**Electronic permittivity, minimum optical phonon frequency, band gap and static permittivity in a set of crystals of three elements**

Calculations with PBE, run in the unnamed code, provide the electronic permittivity, minimum optical phonon frequency, band gap and static permittivity of the 6 crystals of three elements listed below.

```
crystal         structure  electronic relative permittivity  min. optical phonon at Γ (cm⁻¹)  band gap (eV)  static relative permittivity
Hf5GeN8                Pm                              6.58                               75            1.3                         14.87
Al3InN4                Pm                              5.29                              132            2.0                          9.87
HfSi5N8               I-4                              5.28                               74            3.3                         11.92
AlB2N3                 R3                              4.77                              256            5.0                          9.27
BaLiF3   cubic perovskite                              2.59                              108            6.7                         19.28
CaSO4               F-43m                              1.84                              -30            5.0                          3.44
```

The extremes of the band gap in this set are BaLiF3, at 6.7 eV, and Hf5GeN8, at 1.3 eV, the former being the largest and the latter the smallest. As a rule, those crystals whose electronic permittivity is higher have a band gap that is smaller. Not every pair follows the trend. BaLiF3, whose electronic permittivity is higher than that of CaSO4 (2.59 versus 1.84), has a band gap of 6.7 eV, which is larger than the 5.0 eV found for CaSO4. A phonon frequency shown as negative in the table is in fact imaginary, and the occurrence of such a frequency means that this form of the structure is not stable.